**Volume per atom, basal-plane Drude plasma energy and density of states near the Fermi level of crystals that contain hafnium**

For this exercise we computed the volume per atom, basal-plane Drude plasma energy and density of states near the Fermi level of 13 crystals that contain hafnium with PBEsol, using Quantum ESPRESSO, and collected the results in the following table. Only the mean atomic mass stands apart here, as it is obtained from the formula and not from the calculations.

| crystal | structure | volume per atom (Å³) | basal-plane Drude plasma energy (eV) | mean atomic mass (u) | DOS within 0.2 eV of the Fermi level (states/eV per atom) |
|---|---|---|---|---|---|
| Sc2HfN3 | P-3m1 | 11.20 | 5.77 | 51.74 | 0.2 |
| HfSiCN | R3m | 9.93 | 5.66 | 58.15 | 0.3 |
| ZrHfTiN3 | I4mm | 10.96 | 7.98 | 59.93 | 0.3 |
| HfTiC2 | P4/mmm | 11.18 | 3.51 | 62.59 | 0.1 |
| HfTiCN | P3m1 | 11.16 | 3.69 | 63.09 | 0.6 |
| HfMoSi4 | P4/mmm | 14.45 | 5.40 | 64.46 | 0.3 |
| Zr2HfC2N | P3m1 | 12.30 | 5.65 | 66.49 | 0.2 |
| ZrHfCN | R3m | 12.05 | 6.66 | 73.93 | 0.2 |
| ZrHfN2 | R3m | 14.67 | 5.20 | 74.43 | 0.3 |
| ZrHf2CN2 | P-3m1 | 11.82 | 7.42 | 81.37 | 0.3 |
| HfTaC2 | P-3m1 | 12.19 | 5.00 | 95.87 | 0.3 |
| HfTaCN | P4/mmm | 11.17 | 7.98 | 96.36 | 0.3 |
| Hf2TaN3 | P-6m2 | 11.29 | 4.67 | 96.66 | 0.6 |

- The basal-plane Drude plasma energy and the volume per atom do not appear to be related in any clear way for these crystals.
- If we split the table into the 10 crystals that contain nitrogen and the remaining ones, the mean basal-plane Drude plasma energy is 6.07 eV for the first group and 4.64 eV for the second.
- With basal-plane Drude plasma energies of 5.66 eV and 5.65 eV, HfSiCN and Zr2HfC2N are practically alike in this respect, but their volumes per atom of 9.93 Å³ and 12.30 Å³ are clearly apart.